The table lists the volume per atom and density of 10 crystals of space group Pnnm that contain antimony, calculated with PBE in the unnamed code. Mean atomic mass is derived from composition and is not a calculated result.

| crystal | mean atomic mass (u) | volume per atom (Å³) | density (g/cm³) |
|---|---|---|---|
| SbS2 | 61.96 | 25.2 | 4.08 |
| Ge2Sb | 89.01 | 26.4 | 5.59 |
| SiSb2 | 90.54 | 26.0 | 5.77 |
| In2Sb | 117.13 | 33.5 | 5.80 |
| InSb2 | 119.45 | 32.2 | 6.16 |
| Sb2As | 106.15 | 28.3 | 6.23 |
| Ag2Sb | 112.50 | 21.0 | 8.91 |
| PtSb2 | 146.20 | 24.4 | 9.95 |
| W2Sb | 163.15 | 17.8 | 15.19 |
| Re2Sb | 164.73 | 16.9 | 16.18 |

- Density and mean atomic mass tend to rise together: a higher density mostly means a higher mean atomic mass.
- The tendency fails for Sb2As compared with In2Sb: density 6.23 g/cm³ against 5.80 g/cm³, yet mean atomic mass 106.15 u against 117.13 u, so its mean atomic mass is lower despite its higher density.
- Density is mean atomic mass over volume per atom. For In2Sb the volume per atom is 33.5 Å³, for Sb2As only 28.3 Å³, so In2Sb is less dense despite its heavier atoms.
- Likewise, the density of Ag2Sb is higher than that of InSb2 (8.91 g/cm³ against 6.16 g/cm³), while its mean atomic mass is lower (112.50 u against 119.45 u).
- More room per atom makes InSb2 the less dense crystal: 32.2 Å³, compared with 21.0 Å³ for Ag2Sb. This more than offsets its heavier atoms.
- The density is highest for Re2Sb and lowest for SbS2, at 16.18 g/cm³ and 4.08 g/cm³.